### A table of crystals of space group I-4m2 that contain selenium with their maximum zone-centre phonon frequency without LO shift and band gap

Here are 8 crystals of space group I-4m2 that contain selenium. For each one the table gives the maximum zone-centre phonon frequency without LO shift and band gap. These are calculated values, from LDA runs in SIESTA 5.4.2.

```
crystal	max. phonon at Γ, no LO shift (cm⁻¹)	band gap (eV)
GeSb2Se4	145	0.000
Cd3Te2Se	189	0.545
Hg5SeS4	290	0.000
ZnCd2SeS2	310	1.089
MgScSe2I	313	1.685
Mg5TeSe4	333	1.925
MgZn2SeS2	382	2.137
Al2CuAsSe2	407	0.805
```

Here band gap and maximum zone-centre phonon frequency without LO shift mostly rise together. A larger band gap usually comes with a higher maximum zone-centre phonon frequency without LO shift. MgScSe2I is an exception. Its band gap is larger than that of Al2CuAsSe2 (1.685 eV against 0.805 eV). Yet its maximum zone-centre phonon frequency without LO shift is lower: 313 cm⁻¹ against 407 cm⁻¹. For the 3 crystals that contain magnesium, the band gap averages 1.916 eV. For all the others it averages 0.488 eV.